This memo covers 10 point defects in crystals that contain tellurium. For each, change in volume per atom, distance to the site's neighbours and maximum atomic spin moment were calculated with r2SCAN, using the unnamed code.

| crystal | crystal structure | defect | change in volume (%) | mean distance to neighbours (Å) | max. spin moment of an atom (μB) |
|---|---|---|---|---|---|
| GeTe | R3m | 12.5% Cr | -3.85 | 2.935 | 3.98 |
| Ni3TeO6 | R3 | V-doped, cell of 40 atoms | -2.23 | 1.916 | 1.65 |
| BeTe | zinc blende | Ge-doped, cell of 54 atoms | -0.71 | 2.365 | 0.40 |
| CdTe | wurtzite | Mn-doped, cell of 36 atoms | -0.58 | 2.750 | 4.53 |
| Ga2Te3 | I4_1md | As-doped, cell of 30 atoms | -0.51 | 2.451 | 0.44 |
| ZnCu2SiTe4 | I-42m | Fe-doped, cell of 32 atoms | -0.03 | 2.577 | 3.51 |
| MgTe | wurtzite | Mo-doped, cell of 48 atoms | -0.03 | 2.811 | 3.06 |
| CrTe | NiAs type | 16.7% Br | 0.62 | 2.932 | 3.92 |
| CrIn2TeO8 | Cmmm | F-doped, cell of 24 atoms | 0.90 | 2.013 | 2.48 |
| ZnTe | zinc blende | Hf-doped, cell of 32 atoms | 1.74 | 2.798 | 1.01 |

In this table the maximum atomic spin moment and the change in volume per atom show no clear relation.